Listed below are 8 crystals of space group Pm that contain iridium together with their lattice parameter a, lattice parameter b, density of states near the Fermi level and formation energy. These values were obtained from PBE calculations in CP2K 2026.2.

| crystal | a (Å) | b (Å) | DOS within 0.2 eV of the Fermi level (states/eV per atom) | formation energy (eV/atom) |
|---|---|---|---|---|
| CoNi2IrSi4 | 5.2461 | 3.2856 | 0.4 | -0.5118 |
| NiPtIr2Si4 | 5.4105 | 3.5059 | 0.2 | -0.6178 |
| CoPtIr2Si4 | 5.4170 | 3.3876 | 0.3 | -0.6163 |
| Al4Pt3Ir | 5.4626 | 4.1280 | 0.3 | -0.8564 |
| NiIr3Si2Ge2 | 5.4905 | 3.4836 | 0.3 | -0.4392 |
| Pt2Ir2Si3Ge | 5.5190 | 3.6029 | 0.1 | -0.6293 |
| PdIr3Si3Ge | 5.5528 | 3.4777 | 0.3 | -0.5338 |
| Pd3IrSi4 | 5.5877 | 3.4838 | 0.2 | -0.5548 |

The data indicate that formation energy and lattice parameter b tend to move in opposite directions. A higher formation energy is mostly accompanied by a smaller lattice parameter b. One exception is NiIr3Si2Ge2, compared with CoPtIr2Si4. Although the formation energy of NiIr3Si2Ge2 is higher (-0.4392 eV/atom against -0.6163 eV/atom), its lattice parameter b (3.4836 Å) is larger than that of CoPtIr2Si4 (3.3876 Å).